For 16 crystals that contain platinum, the elastic constant C11, Young's modulus and elastic constant C12 were calculated with MACE at the MACE-MPA-0 level and are given in the table.

```
crystal                 C11 (GPa)  Young's modulus (GPa)  C12 (GPa)
Fe2Co3Pt3 (P4mm)           306.93                    246        170
Pt2Si (antifluorite)       250.39                    134        162
MnGaFePt (F-43m)           191.26                    148        152
In2Pt8Te (P4/mmm)          208.95                    118        146
V6PdPt (P4/mmm)            288.35                    162        131
TiCu9Pt2 (P4/mmm)          184.05                    129        120
Cu5Pt (P-3m1)              263.13                    155        117
FePt (P4/mmm)              391.42                    231        107
MnNiPt (P3m1)              227.39                    169        100
Fe2CoPt (P4mm)             307.18                    206         99
Al3NiPt (P3m1)             226.95                    193         95
Lu4CoNiPt2Sb4 (R3m)        173.72                    133         75
In2Pt (antifluorite)       109.43                     74         68
Sr4Au3PtAs4 (P6_3/mmc)     132.65                     84         55
Mn6PtIr (P-6m2)            283.92                    219         52
RbPt2S3 (R-3m)              82.25                     34         25
```

The highest elastic constant C11 in the table is that of FePt, 391.42 GPa, and the lowest is that of RbPt2S3, 82.25 GPa. A higher elastic constant C11 usually goes together with a higher Young's modulus in this table. This does not hold for Cu5Pt and Al3NiPt: Cu5Pt has the higher elastic constant C11 of the two, 263.13 GPa compared with 226.95 GPa, while its Young's modulus of 155 GPa is lower than the 193 GPa of Al3NiPt. Of the crystals in the table, 4 contain iron. Their mean elastic constant C11 is 299.20 GPa, while that of the others is 202.60 GPa.